### Calculated elastic constant C13, maximum zone-centre phonon frequency without LO shift and band gap of crystals that contain indium

Using the unnamed code with PBE, I calculated the elastic constant C13, maximum zone-centre phonon frequency without LO shift and band gap of 20 crystals that contain indium, and these are the values.

| crystal | C13 (GPa) | max. phonon at Γ, no LO shift (cm⁻¹) | band gap (eV) |
|---|---|---|---|
| InSb (wurtzite) | 18.51 | 165.63 | 0.000 |
| In2HgS4 (P-42m) | 22.49 | 300.67 | 1.038 |
| AlIn2Sb2P (P3m1) | 24.82 | 309.65 | 0.000 |
| GaIn4Bi5 (I-4m2) | 25.21 | 161.85 | 0.000 |
| MgIn2As2 (R-3m) | 26.42 | 208.60 | 0.000 |
| In2AsP (P3m1) | 27.32 | 307.87 | 0.000 |
| MgIn3 (P4/mmm) | 28.64 | 175.17 | 0.000 |
| InAuSn2 (P-3m1) | 33.17 | 123.84 | 0.000 |
| Al2In3P5 (R3m) | 36.01 | 439.19 | 1.179 |
| In3As2P (I-4m2) | 39.92 | 286.00 | 0.000 |
| In2AsP (P-4m2) | 41.05 | 278.95 | 0.000 |
| ScIn3C3 (P6_3/mmc) | 51.53 | 621.46 | 0.316 |
| In2CO (P3m1) | 66.51 | 510.28 | 0.000 |
| Y3In2N5 (R-3m) | 80.51 | 552.42 | 1.493 |
| AlInO3 (R3c) | 81.40 | 655.95 | 2.308 |
| Ti2InNi2P (R3m) | 88.36 | 319.05 | 0.152 |
| LuInCu2O4 (P-3m1) | 90.84 | 699.90 | 0.527 |
| Al3InO6 (R-3) | 103.96 | 744.13 | 3.545 |
| ScInO3 (R3c) | 105.34 | 606.11 | 2.720 |
| ScInN2 (P4/nmm) | 122.57 | 572.46 | 0.552 |

Crystals with a higher maximum zone-centre phonon frequency without LO shift mostly have a higher elastic constant C13 as well. Compared with InAuSn2, In2HgS4 has a higher maximum zone-centre phonon frequency without LO shift (300.67 cm⁻¹ against 123.84 cm⁻¹) and still an elastic constant C13 that is lower (22.49 GPa against 33.17 GPa). The calculations say nothing about whether each of these crystals can actually be made. Some are known only on paper.